Each row is one of 9 point defects in crystals that contain oxygen. The columns hold the maximum gap near the Fermi level, maximum shift of a host atom and maximum atomic spin moment. We calculated them in the unnamed plane-wave code with PBEsol.

```
crystal     crystal structure                                                                               defect  max. gap near the Fermi level (eV)  max. shift of a host atom (Å)  max. spin moment of an atom (μB)
ScAlO3                    R3c                                                         Al vacancy, cell of 39 atoms                                4.45                          0.285                              0.35
AlGa3O6                    R3                                           Ga vacancy (site 3 of 3), cell of 39 atoms                                3.22                          0.204                              0.37
YNbO4                    P2/c                                                     Y interstitial, cell of 25 atoms                                2.64                          0.248                              0.18
SrTiO3               P6_3/mmc                                           Ti vacancy (site 1 of 2), cell of 29 atoms                                2.42                          0.455                              0.41
MgCdSiSnO6                 R3                                                         Mg vacancy, cell of 69 atoms                                2.37                          0.196                              0.09
ZrO2                 P4_2/mnm                                                         Zr vacancy, cell of 23 atoms                                2.12                          1.046                              0.95
Mg2ZnCdO4                  Pm  Mg vacancy (site 2 of 2), +0.8% biaxial strain in the (001) plane, cell of 31 atoms                                1.49                          0.826                              0.30
Al2Cd3SnO8                 Cm                                           Al vacancy (site 2 of 2), cell of 27 atoms                                0.81                          0.420                              0.45
MgMn4O6                   P-1                                                     O interstitial, cell of 34 atoms                                0.23                          1.260                              3.57
```

The largest maximum gap near the Fermi level belongs to the Al vacancy in ScAlO3 (4.45 eV). The smallest maximum gap near the Fermi level belongs to the O interstitial in MgMn4O6 (0.23 eV). Crystals with a larger maximum shift of a host atom tend to have a smaller maximum gap near the Fermi level. Take the Al vacancy in ScAlO3 and the Mg vacancy in MgCdSiSnO6. The maximum shift of a host atom of the Al vacancy in ScAlO3 is larger, 0.285 Å against 0.196 Å. But its maximum gap near the Fermi level is larger, 4.45 eV against 2.37 eV. The mean maximum gap near the Fermi level is 1.36 eV for the 3 crystals that contain magnesium. It is 2.61 eV for all the others.